For 11 point defects in crystals that contain palladium we calculated the maximum shift of a host atom and outward shift of the neighbours with EAM in LAMMPS 22 Jul 2025. The values are set out in the following table.

| crystal | crystal structure | defect | max. shift of a host atom (Å) | mean outward shift of neighbours (Å) |
|---|---|---|---|---|
| Ag6AuPd | P4/mmm | Pd-on-Au antisite, cell of 32 atoms | 0.010 | -0.01 |
| Pd | P6_3/mmc | Pd vacancy (site 1 of 2), cell of 35 atoms | 0.031 | -0.02 |
| AuPd2 | Immm | Au vacancy, cell of 26 atoms | 0.038 | -0.03 |
| Fe4CoNi2Pd | Amm2 | Fe-on-Pd antisite, cell of 32 atoms | 0.044 | -0.04 |
| AuPd | R-3m | Au vacancy, +0.8% biaxial strain in the (0001) plane, cell of 31 atoms | 0.046 | -0.04 |
| FeNi2Pd | P4/mmm | Ni-on-Pd antisite, cell of 32 atoms | 0.046 | -0.04 |
| CoPd | R-3m | Co vacancy, cell of 31 atoms | 0.054 | -0.01 |
| Cu2AgPd | P4/mmm | Cu-on-Ag antisite, cell of 32 atoms | 0.057 | -0.05 |
| PdPt | R-3m | Pd vacancy, cell of 31 atoms | 0.059 | -0.05 |
| Fe6PdPt | P4/mmm | Pd-on-Fe antisite (site 2 of 2), cell of 32 atoms | 0.071 | 0.05 |
| FeNi4Pd2Pt | Pmm2 | Ni vacancy (site 2 of 4), −0.5% biaxial strain in the (010) plane, cell of 31 atoms | 0.085 | -0.03 |

The largest maximum shift of a host atom belongs to the Ni vacancy in FeNi4Pd2Pt (0.085 Å) and the smallest to the Pd-on-Au antisite in Ag6AuPd (0.010 Å). No clear trend links maximum shift of a host atom with outward shift of the neighbours across these crystals. Splitting the table, the 3 crystals that contain platinum give a mean maximum shift of a host atom of 0.072 Å and the others 0.041 Å.